# Computed effective hole mass, effective electron mass and band gap of selected crystals that contain phosphorus

The table lists the effective hole mass, effective electron mass and band gap of 9 crystals that contain phosphorus, calculated with PBE+D4 in CP2K 2026.2. Before these calculations, all structures were relaxed with PBEsol. The mean atomic mass is not a result of the calculations but follows directly from the chemical formula.

```
crystal,hole mass (mₑ),electron mass (mₑ),band gap (eV),mean atomic mass (u)
GaBP2 (P3m1),0.320,0.325,0.34,35.6
Al2Ga3P5 (R3m),0.264,0.372,1.54,41.8
Na3As2PBr2 (Fmm2),0.618,1.272,0.65,51.2
Al3InAs3P (Pm),0.238,0.287,1.14,56.4
AlGa3As3P (R3m),0.139,0.067,0.95,61.5
AlGa3In8P12 (P1),0.168,0.081,0.90,63.6
GaIn3P4 (R3m),0.141,0.068,0.54,67.3
AlIn3As2P2 (Fmm2),0.125,0.055,0.65,72.9
In3AsP2 (I-4m2),0.070,0.026,0.32,80.2
```

In most cases, the effective electron mass is larger where the effective hole mass is larger. GaBP2 and Al2Ga3P5 depart from this tendency. GaBP2 has the larger effective hole mass (0.320 mₑ against 0.264 mₑ), yet its effective electron mass (0.325 mₑ) is smaller than that of Al2Ga3P5 (0.372 mₑ). The effective hole mass ranges from 0.070 mₑ for In3AsP2 to 0.618 mₑ for Na3As2PBr2.

It should be kept in mind that such calculations do not show whether every crystal listed can be made. Some have so far been described only on paper.